### Crystals that contain titanium: density, maximum zone-centre phonon frequency without LO shift and minimum optical phonon frequency

The table below lists 8 crystals that contain titanium with their density, maximum zone-centre phonon frequency without LO shift and minimum optical phonon frequency, all calculated with PBEsol in VASP 6.6.1.

| crystal | structure | density (g/cm³) | max. phonon at Γ, no LO shift (cm⁻¹) | min. optical phonon at Γ (cm⁻¹) |
|---|---|---|---|---|
| TiNi | P4/mmm | 6.776 | 215 | 211.73 |
| TiSiGeC | P3m1 | 4.236 | 669 | 152.52 |
| HfTiSiGe | P2_1/m | 8.396 | 437 | 109.76 |
| TiPbTeO2 | P4mm | 7.199 | 419 | 70.39 |
| Yb2Ti2O7 | Fd-3m | 7.481 | 791 | 10.00 |
| K2TiCl6 | Fm-3m | 2.454 | 333 | −25.69 |
| HfTiPb2O6 | I4/m | 9.533 | 802 | −63.11 |
| Mg2ZrTiO6 | I4/m | 4.164 | 885 | −266.31 |

Looking at the density, HfTiPb2O6 comes out on top with 9.533 g/cm³, and K2TiCl6 comes last with 2.454 g/cm³. We see no clear link between the maximum zone-centre phonon frequency without LO shift and the density for these crystals. Keep in mind when reading the phonon table that a negative frequency is really an imaginary one, and it signals that this form of the structure is not stable.